For this exercise I calculated the distance to the site's neighbours and change in volume per atom of 13 silicon-doped crystals with rev-vdW-DF2, running VASP 6.6.1, and collected the results in the table below.

```
crystal     crystal structure                      defect  mean distance to neighbours (Å)  change in volume (%)
C                        R-3m  Si-doped, cell of 32 atoms                            1.709                 5.566
Al2PN                     R3m  Si-doped, cell of 28 atoms                            2.388                 4.386
BP                   P6_3/mmc  Si-doped, cell of 36 atoms                            1.922                -0.021
InGe2SbSe5               P3m1  Si-doped, cell of 36 atoms                            2.800                -0.993
Bi4As2Se3               P-3m1  Si-doped, cell of 36 atoms                            2.935                -1.158
BAs                  P6_3/mmc  Si-doped, cell of 48 atoms                            1.943                -1.216
GeBiSb3Te7               P3m1  Si-doped, cell of 36 atoms                            2.970                -1.537
Ge2Sb2Te5               P-3m1  Si-doped, cell of 36 atoms                            2.978                -1.840
BiI                      C2/m  Si-doped, cell of 24 atoms                            2.745                -1.876
GeSb2Te4                  R3m  Si-doped, cell of 28 atoms                            2.978                -1.995
PtSe2               CdI2 type  Si-doped, cell of 27 atoms                            2.461                -2.309
BiBr3                    C2/m  Si-doped, cell of 32 atoms                            2.595                -2.397
SnO                    P4/nmm  Si-doped, cell of 32 atoms                            1.906                -2.780
```

The distance to the site's neighbours and change in volume per atom columns show no clear relation to each other. The 4 crystals that contain germanium have a mean distance to the site's neighbours of 2.932 Å. For the others the mean is 2.289 Å.